Net spin moment per atom and volume per atom, computed for crystals that contain vanadium

We calculated net spin moment per atom and volume per atom for 10 crystals that contain vanadium with PBEsol, using VASP, and put the results in the table below.

```
crystal        structure  net moment per atom (μB)  volume per atom (Å³)
ScV            CsCl type                     1.657                 18.71
NbVO4             P2_1/m                     0.326                 17.58
NaVS2              P-3m1                     0.501                 17.58
VCoPb2O6            Pmm2                     0.400                 13.23
VSO               Pmn2_1                     0.223                 13.12
Ti4V4Mn4FeCo3       I4mm                     0.104                 11.98
Ba2VCrO6          P4/mmm                     0.203                 11.95
La2VAlO6          P4/mmm                     0.172                 11.13
Mg2VBiN4           I-4m2                     0.124                 11.09
Ca2VGeO6          P4/mmm                     0.082                 10.60
```

Roughly speaking, crystals with a larger net spin moment per atom tend to have a larger volume per atom too. One exception is La2VAlO6 against Ti4V4Mn4FeCo3: La2VAlO6 has the larger net spin moment per atom (0.172 μB versus 0.104 μB), but its volume per atom is smaller, 11.13 Å³ versus 11.98 Å³.